This table shows the electron affinity, band gap and ionisation energy of 11 films with (001) faces. None of the values is measured: all were calculated in GPAW 26.7.0 with HSE06@PBE. These calculations start from structures that had been relaxed with r2SCAN, not with the method used for the values themselves.

```
crystal      crystal structure             film  electron affinity (eV)  band gap (eV)  ionisation energy (eV)
NaBF4(001)                Cmcm            6.9 Å                   1.126           10.0                  11.100
GeO2(001)             P4_12_12           18.0 Å                   5.286            4.1                   9.392
GeSnO4(001)             I4_1/a            5.4 Å                   5.996            3.1                   9.097
HfO2(001)                 Pbca           10.1 Å                   3.282            5.1                   8.358
BeO(001)              P4_2/mnm           13.4 Å                   1.191            7.1                   8.319
SnO2(001)                Fd-3m           11.2 Å                   4.895            2.6                   7.544
MgO(001)             rock salt            4.2 Å                   1.600            4.9                   6.532
InI(001)                  Cmcm           11.7 Å                   3.341            2.3                   5.664
AlN(001)             rock salt           10.1 Å                   1.157            4.5                   5.611
SiGe2(001)                C2/c  9.7 Å, H-capped                   3.287            1.6                   4.873
Li4HN(001)              I4_1/a            4.9 Å                   1.296            2.0                   3.340
```

The ionisation energy ranges from 3.340 eV for Li4HN(001) to 11.100 eV for NaBF4(001). If we compare the ionisation energy with the band gap, we see a general tendency for a higher ionisation energy to come with a larger band gap. GeO2(001) and BeO(001) are one example that goes against this tendency. GeO2(001) has the higher ionisation energy (9.392 eV against 8.319 eV), but its band gap is smaller: 4.1 eV against 7.1 eV.